For 17 bismuth-doped crystals, the distance to the site's neighbours and change in volume per atom were calculated with PET-OMat-S+D3(BJ) in UPET and are given in the table.

```
crystal      crystal structure                                                                defect  mean distance to neighbours (Å)  change in volume (%)
In4Te2SeS                 P3m1    Bi-doped, −1% biaxial strain in the (0001) plane, cell of 32 atoms                            2.906                  0.19
WMo3Te4Se4                P3m1                                            Bi-doped, cell of 36 atoms                            2.842                  0.23
Ga2In2TeSe3               P3m1                                            Bi-doped, cell of 32 atoms                            2.936                 -0.63
In2SeS                   P-6m2                                            Bi-doped, cell of 32 atoms                            2.883                  1.89
MoTeSe                   P-6m2                                            Bi-doped, cell of 24 atoms                            2.858                  0.30
CdHg4Te5                 I-4m2                                            Bi-doped, cell of 30 atoms                            3.030                  2.11
CdCuAgSiTe4                I-4                                            Bi-doped, cell of 40 atoms                            2.981                  2.39
WMoSe4                   P-6m2  Bi-doped, +2.4% biaxial strain in the (0001) plane, cell of 24 atoms                            2.805                  1.55
BeGeS3                     R3m                                            Bi-doped, cell of 35 atoms                            2.689                  3.10
Sn3Se5S                   P3m1                                            Bi-doped, cell of 36 atoms                            2.845                  0.09
WSeS                     P-6m2                                            Bi-doped, cell of 48 atoms                            2.866                  0.99
Ga4SnSb2Se               I-42m                                            Bi-doped, cell of 40 atoms                            2.720                  0.57
Si3SnC4                    R3m                                            Bi-doped, cell of 32 atoms                            2.176                  0.80
ZnPbSeS                   P3m1                                            Bi-doped, cell of 32 atoms                            2.792                 -0.76
Mo4TeSe3S4                P3m1                                            Bi-doped, cell of 36 atoms                            2.892                  2.41
W4Te2Se3S3                P3m1                                            Bi-doped, cell of 36 atoms                            2.867                  0.37
Ge                     diamond                                            Bi-doped, cell of 32 atoms                            2.728                  2.66
```

Sorting by change in volume per atom gives no recognisable order in distance to the site's neighbours. The 12 crystals that contain selenium have a mean change in volume per atom of 0.60 %, the others one of 2.21 %. Of all entries, Bi-doped BeGeS3 has the largest change in volume per atom, at 3.10 %, and Bi-doped ZnPbSeS the smallest, at -0.76 %.